## Computed density and Fermi velocity of crystals of three elements

This record gives calculated density and Fermi velocity for 9 crystals of three elements. The calculations were run in SIESTA 5.4.2 with AM05.

| crystal | structure | density (g/cm³) | mean Fermi velocity (×10⁵ m/s) |
|---|---|---|---|
| HfInCu2 | Heusler | 11.1 | 7.397 |
| Co2CuSn | Heusler | 9.8 | 2.404 |
| TiZn2Pd | Heusler | 8.6 | 3.164 |
| NiCuSb2 | P-3m1 | 8.4 | 7.252 |
| Nb2CN | P4/mmm | 8.2 | 8.371 |
| CrMoN2 | P4/mmm | 7.9 | 3.812 |
| TiNb2Al | P4/mmm | 6.5 | 2.678 |
| CaCuO2 | P4/mmm | 4.8 | 6.506 |
| BaAlSi | P-6m2 | 3.9 | 4.440 |

The Fermi velocity and the density appeared unrelated for this set. HfInCu2 came out with the highest density, 11.1 g/cm³. At the other end, BaAlSi gave 3.9 g/cm³.